For 12 crystals that contain arsenic, the shear modulus, transverse speed of sound and maximum zone-centre phonon frequency without LO shift were calculated with rev-vdW-DF2, using CP2K 2026.2, and are collected in the table that follows.

```json
[
  {"crystal": "B3AsP2", "structure": "Imm2", "shear modulus (GPa)": 149.2, "transverse speed of sound (km/s)": 6.291, "max. phonon at Γ, no LO shift (cm⁻¹)": 791},
  {"crystal": "BAs", "structure": "zinc blende", "shear modulus (GPa)": 124.1, "transverse speed of sound (km/s)": 4.926, "max. phonon at Γ, no LO shift (cm⁻¹)": 678},
  {"crystal": "NbAs", "structure": "I4_1md", "shear modulus (GPa)": 87.5, "transverse speed of sound (km/s)": 3.352, "max. phonon at Γ, no LO shift (cm⁻¹)": 262},
  {"crystal": "AlAs", "structure": "zinc blende", "shear modulus (GPa)": 40.3, "transverse speed of sound (km/s)": 3.346, "max. phonon at Γ, no LO shift (cm⁻¹)": 350},
  {"crystal": "RuSbAs", "structure": "Pmn2_1", "shear modulus (GPa)": 87.2, "transverse speed of sound (km/s)": 3.237, "max. phonon at Γ, no LO shift (cm⁻¹)": 275},
  {"crystal": "Al3SbAs2", "structure": "Imm2", "shear modulus (GPa)": 36.1, "transverse speed of sound (km/s)": 3.076, "max. phonon at Γ, no LO shift (cm⁻¹)": 345},
  {"crystal": "SrCaAsCl", "structure": "Pmmm", "shear modulus (GPa)": 27.4, "transverse speed of sound (km/s)": 2.817, "max. phonon at Γ, no LO shift (cm⁻¹)": 231},
  {"crystal": "CaHfAs2", "structure": "R-3m", "shear modulus (GPa)": 50.7, "transverse speed of sound (km/s)": 2.750, "max. phonon at Γ, no LO shift (cm⁻¹)": 220},
  {"crystal": "GaAs", "structure": "zinc blende", "shear modulus (GPa)": 37.9, "transverse speed of sound (km/s)": 2.743, "max. phonon at Γ, no LO shift (cm⁻¹)": 241},
  {"crystal": "WAs2", "structure": "I4/mcm", "shear modulus (GPa)": 71.5, "transverse speed of sound (km/s)": 2.578, "max. phonon at Γ, no LO shift (cm⁻¹)": 246},
  {"crystal": "K2CuAsCl6", "structure": "Fm-3m", "shear modulus (GPa)": 15.0, "transverse speed of sound (km/s)": 2.284, "max. phonon at Γ, no LO shift (cm⁻¹)": 283},
  {"crystal": "InAs", "structure": "zinc blende", "shear modulus (GPa)": 23.6, "transverse speed of sound (km/s)": 2.105, "max. phonon at Γ, no LO shift (cm⁻¹)": 203}
]
```

The highest transverse speed of sound in the table belongs to B3AsP2 (6.291 km/s), the lowest to InAs (2.105 km/s). A general tendency may be observed here: the higher the transverse speed of sound, the higher, as a rule, the shear modulus. The tendency does not hold in every case. Compare Al3SbAs2 and WAs2: the former has the higher transverse speed of sound (3.076 km/s against 2.578 km/s), but its shear modulus is lower (36.1 GPa against 71.5 GPa). Consider the series BAs 4.926 km/s, AlAs 3.346 km/s, GaAs 2.743 km/s, InAs 2.105 km/s. Only one element is exchanged, moving down a group, and the transverse speed of sound decreases with every step.